Here are 9 point defects in crystals that contain aluminium. For each one we give the distance to the site's neighbours, change in volume per atom and maximum atomic spin moment, calculated with r2SCAN+rVV10 in the unnamed plane-wave code.

```
crystal    crystal structure                      defect  mean distance to neighbours (Å)  change in volume (%)  max. spin moment of an atom (μB)
Al2O3                   R-3c  Ni-doped, cell of 70 atoms                             1.98                   0.4                              2.04
Mn3Al10             P6_3/mmc  Fe-doped, cell of 26 atoms                             2.61                  -0.5                              2.15
AlN              zinc blende  Co-doped, cell of 54 atoms                             1.94                   0.2                              2.72
Al4CoNi3              P4/mmm  Fe-doped, cell of 64 atoms                             2.46                   0.0                              1.17
MnAlGe                P4/nmm  Sb-doped, cell of 24 atoms                             2.75                   3.3                              2.94
AlWO4                   C2/m   B-doped, cell of 36 atoms                             2.03                   2.2                              0.29
ScAlBi2O6                 R3  Ge-doped, cell of 30 atoms                             2.20                  -0.9                              0.18
Al4CO4                Cmc2_1                    12.5% Pb                             2.31                   5.6                              0.38
AlBN2                 Pmc2_1  Pb-doped, cell of 32 atoms                             2.17                   4.6                              0.19
```

The change in volume per atom and the distance to the site's neighbours do not follow each other in any clear way in this set. Al4CO4 with 12.5% Pb has the largest change in volume per atom in the table, at 5.6 %. Ge-doped ScAlBi2O6 has the smallest change in volume per atom, at -0.9 %.